This table covers 10 crystals with the wurtzite structure. Its columns give the lattice parameter a, transverse speed of sound and elastic constant C12, computed with r2SCAN+D3(BJ) using VASP 6.6.1.

| crystal | a (Å) | transverse speed of sound (km/s) | C12 (GPa) |
|---|---|---|---|
| GaN | 3.18 | 4.34 | 136.91 |
| InN | 3.54 | 2.86 | 113.24 |
| LiBr | 4.12 | 1.56 | 18.96 |
| CuI | 4.21 | 1.61 | 41.39 |
| InAs | 4.29 | 2.26 | 44.02 |
| GaSb | 4.30 | 2.46 | 39.77 |
| CdSe | 4.32 | 1.61 | 46.91 |
| AlSb | 4.34 | 2.74 | 39.37 |
| LiI | 4.50 | 1.26 | 14.28 |
| CdTe | 4.61 | 1.53 | 35.30 |

The elastic constant C12 and the transverse speed of sound tend to move together. A higher elastic constant C12 usually comes with a higher transverse speed of sound. There can be exceptions. Compare CdSe with AlSb. The elastic constant C12 is 46.91 GPa for CdSe and 39.37 GPa for AlSb. The transverse speed of sound is 1.61 km/s for CdSe and 2.74 km/s for AlSb. So here the trend breaks, since the transverse speed of sound of CdSe is lower. GaN has the highest transverse speed of sound here, 4.34 km/s. LiI has the lowest, 1.26 km/s.